Calculations with PBE, carried out in VASP 6.6.1, give the formation energy, density and mean nearest-neighbour distance of the 8 crystals of space group P6_3/mmc listed below. As for the mean atomic mass, it follows from the formula rather than from the calculations.

```
crystal   formation energy (eV/atom)  mean atomic mass (u)  density (g/cm³)  mean nearest-neighbour distance (Å)
Mg2In2O5                      -1.994                  39.8              4.9                                2.041
LiTaS2                        -1.056                  63.0              5.6                                2.317
Pd2Si                         -0.499                  80.3              9.2                                2.549
GaInS3                        -0.462                  56.1              4.3                                2.481
LaCuPb                        -0.421                 136.6              8.7                                2.941
Al5Ni2                        -0.419                  36.0              4.2                                2.417
GaRu3                          0.071                  93.2             11.0                                2.671
TiCd2                          0.171                  90.9              7.3                                2.879
```

With 2.941 Å, LaCuPb shows the largest mean nearest-neighbour distance of the set, whereas Mg2In2O5, at 2.041 Å, shows the smallest mean nearest-neighbour distance. A tendency can be seen for the mean atomic mass to be higher in crystals whose mean nearest-neighbour distance is larger. Against this trend, GaInS3 has a larger mean nearest-neighbour distance than LiTaS2 (2.481 Å and 2.317 Å), but a mean atomic mass that is lower, 56.1 u as opposed to 63.0 u.